### Exercise: formation energy, density, density of states near the Fermi level and lattice parameter a for a set of crystals of space group P3m1 that contain carbon

The formation energy, density, density of states near the Fermi level and lattice parameter a of 11 crystals of space group P3m1 that contain carbon appear in the table that follows. They come from calculations with PBEsol, carried out in Quantum ESPRESSO 7.5.

<table>
<tr><th>crystal</th><th>formation energy (eV/atom)</th><th>density (g/cm³)</th><th>DOS within 0.2 eV of the Fermi level (states/eV per atom)</th><th>a (Å)</th></tr>
<tr><td>Si3Sn4C</td><td>0.6208</td><td>4.90</td><td>0.293</td><td>4.0322</td></tr>
<tr><td>Si2Sn5C</td><td>0.6192</td><td>5.29</td><td>0.311</td><td>4.1248</td></tr>
<tr><td>VWMoC</td><td>0.1757</td><td>11.13</td><td>0.968</td><td>2.8054</td></tr>
<tr><td>VMoSiC</td><td>-0.2516</td><td>6.66</td><td>0.735</td><td>2.8533</td></tr>
<tr><td>V3Al2WC2</td><td>-0.4638</td><td>7.14</td><td>0.535</td><td>2.9121</td></tr>
<tr><td>TaW2CN2</td><td>-0.5793</td><td>15.72</td><td>0.309</td><td>2.8982</td></tr>
<tr><td>Ti3Al2WC2</td><td>-0.6550</td><td>6.30</td><td>0.356</td><td>3.0151</td></tr>
<tr><td>Ta3VC2N2</td><td>-0.7933</td><td>12.86</td><td>0.578</td><td>2.9333</td></tr>
<tr><td>Ta3Nb3CN2</td><td>-0.8638</td><td>11.82</td><td>0.376</td><td>3.1020</td></tr>
<tr><td>TaNb2CN2</td><td>-1.0244</td><td>10.40</td><td>0.396</td><td>2.9618</td></tr>
<tr><td>Nb3VCN3</td><td>-1.0745</td><td>7.76</td><td>0.417</td><td>2.9132</td></tr>
</table>

The largest lattice parameter a in the table belongs to Si2Sn5C, at 4.1248 Å, and the smallest to VWMoC, at 2.8054 Å. The lattice parameter a and the density of states near the Fermi level broadly move in opposite directions: the crystals with a larger lattice parameter a are, for the most part, those with a lower density of states near the Fermi level. Compare TaNb2CN2 with TaW2CN2: TaNb2CN2 has the larger lattice parameter a, 2.9618 Å as against 2.8982 Å, and yet its density of states near the Fermi level (0.396 states/eV per atom) is higher than that of TaW2CN2 (0.309 states/eV per atom). Splitting the table, the mean lattice parameter a is 3.6701 Å for the 3 crystals that contain silicon and 2.9426 Å for the remaining ones. We cannot tell from such calculations whether every crystal here can be made, and some are known only on paper.